We calculated the density, lattice parameter a and density of states near the Fermi level of 6 crystals of space group P4/mmm that contain ruthenium with AM05, using Quantum ESPRESSO. The results are listed below.

| crystal | density (g/cm³) | a (Å) | DOS within 0.2 eV of the Fermi level (states/eV per atom) |
|---|---|---|---|
| NbRuMo2 | 10.5 | 4.44 | 1.017 |
| TaNbRu2 | 12.8 | 3.03 | 0.850 |
| TiNbRu2 | 9.7 | 3.05 | 0.738 |
| IrRuSi2 | 11.4 | 2.97 | 0.646 |
| CoRuSi2 | 7.9 | 2.87 | 0.450 |
| NiRuSi2 | 7.7 | 2.90 | 0.341 |

The lattice parameter a is largest for NbRuMo2, at 4.44 Å, and smallest for CoRuSi2, at 2.87 Å. Crystals with a larger lattice parameter a mostly have a higher density of states near the Fermi level as well. TiNbRu2 and TaNbRu2 go against this tendency. TiNbRu2 has the larger lattice parameter a (3.05 Å against 3.03 Å), yet its density of states near the Fermi level is lower: 0.738 states/eV per atom against 0.850 states/eV per atom. The mean lattice parameter a is 3.51 Å among the 3 crystals that contain niobium and 2.91 Å among the rest.